Computed values of lattice parameter b and maximum zone-centre phonon frequency without LO shift: crystals of space group Fmmm that contain tungsten

Calculations with r2SCAN in the unnamed code gave the lattice parameter b and maximum zone-centre phonon frequency without LO shift shown here for 6 crystals of space group Fmmm that contain tungsten.

| crystal | b (Å) | max. phonon at Γ, no LO shift (cm⁻¹) |
|---|---|---|
| Ta3W2 | 4.6324 | 190.2 |
| TaW2 | 4.5549 | 194.6 |
| Nb3W2 | 4.5627 | 212.6 |
| W2Mo3 | 4.4661 | 254.5 |
| TiW2 | 4.5143 | 255.1 |
| AlW2 | 4.4894 | 362.3 |

- Across the table, the maximum zone-centre phonon frequency without LO shift ranges from 190.2 cm⁻¹ for Ta3W2 to 362.3 cm⁻¹ for AlW2.
- A larger lattice parameter b mostly goes with a lower maximum zone-centre phonon frequency without LO shift in this set.
- An exception is Nb3W2: its lattice parameter b is larger than that of TaW2 (4.5627 Å against 4.5549 Å), but its maximum zone-centre phonon frequency without LO shift is higher (212.6 cm⁻¹ against 194.6 cm⁻¹).